# Calculated Fermi velocity and density of states near the Fermi level of crystals of two elements

Here we look at 8 crystals of two elements. Their Fermi velocity and density of states near the Fermi level, as listed below, are results of calculations with revPBE, performed in FLEUR. The geometry of each crystal was fixed in advance by a relaxation with r2SCAN. Unlike the other columns, the mean atomic mass does not come from the calculations but from the formula of each crystal.

```
crystal,mean atomic mass (u),mean Fermi velocity (×10⁵ m/s),DOS within 0.2 eV of the Fermi level (states/eV per atom)
AgPt3 (Cu3Au type),173.28,4.2,0.94
InPt3 (Cu3Au type),175.01,3.9,0.77
LaGa2 (P6/mmm),92.79,4.7,0.54
ZrSi (Cmmm),59.65,4.4,0.47
AlNi (CsCl type),42.84,7.3,0.42
YGa2 (P6/mmm),76.12,6.5,0.39
Pt3Sn (Cu3Au type),175.99,3.1,0.30
AlRh (CsCl type),64.95,5.7,0.27
```

- In most cases, a crystal whose mean atomic mass is higher has a Fermi velocity that is lower.
- The tendency does not hold for every pair. Compare YGa2 and ZrSi: YGa2 has the higher mean atomic mass (76.12 u against 59.65 u), while its Fermi velocity is higher (6.5 ×10⁵ m/s against 4.4 ×10⁵ m/s).
- Of the crystals in the table, 3 contain platinum. Their mean Fermi velocity is 3.7 ×10⁵ m/s, whereas the remaining crystals have a mean of 5.7 ×10⁵ m/s.